Point defects in crystals that contain selenium: defect formation energy and maximum shift of a host atom

This table summarizes defect formation energy and maximum shift of a host atom of 13 point defects in crystals that contain selenium, as computed at the PBEsol level with GPAW 26.7.0.

\begin{tabular}{lrrrr}
\hline
crystal & crystal structure & defect & defect formation energy (eV) & max. shift of a host atom (Å) \\
\hline
Ag2WGeSe6 & R3 & W-on-Ag antisite (site 1 of 2), cell of 30 atoms & 0.4 & 0.32 \\
Cd2SeS & R-3m & Se-on-S antisite, cell of 28 atoms & 0.2 & 0.07 \\
MoSeS & – & Se-on-S antisite, sheet, cell of 36 atoms & 0.4 & 0.05 \\
ZnCdSe2 & P-4m2 & Cd vacancy, cell of 31 atoms & 3.1 & 0.25 \\
ZnHgSe2 & R3m & Zn vacancy, cell of 27 atoms & 2.6 & 0.28 \\
Ga2BiSe4 & P4/nnc & Cu interstitial, cell of 29 atoms & 1.3 & 0.14 \\
ZnSe2 & Pa-3 & Zn vacancy, cell of 23 atoms & 1.8 & 0.06 \\
GeSeS & I2\_12\_12\_1 & Ge-on-S antisite, cell of 36 atoms & 1.3 & 0.59 \\
GaIn2Se4 & – & In vacancy (4-fold site), sheet, cell of 27 atoms & -0.4 & 0.68 \\
FeSbSe3 & R3 & Sb interstitial, cell of 31 atoms & 1.2 & 0.68 \\
CdHg3Te3Se & Pmm2 & Cd interstitial, cell of 33 atoms & 1.1 & 3.07 \\
Zr2As3Se & P4mm & Zr vacancy (next to 8 As and 1 Se), cell of 23 atoms & 4.4 & 0.08 \\
YSe & I4/mmm & Y interstitial, −2\% biaxial strain in the (001) plane, cell of 33 atoms & 6.4 & 0.70 \\
\hline
\end{tabular}

Maximum shifts of a host atom range from 0.05 Å for the Se-on-S antisite in MoSeS to 3.07 Å for the Cd interstitial in CdHg3Te3Se. We see no systematic dependence of maximum shift of a host atom on defect formation energy here. Among the 3 crystals that contain cadmium, the mean maximum shift of a host atom is 1.13 Å. For all others it is 0.36 Å. Defect energies are for neutral defects, with atoms exchanged with the pure elements.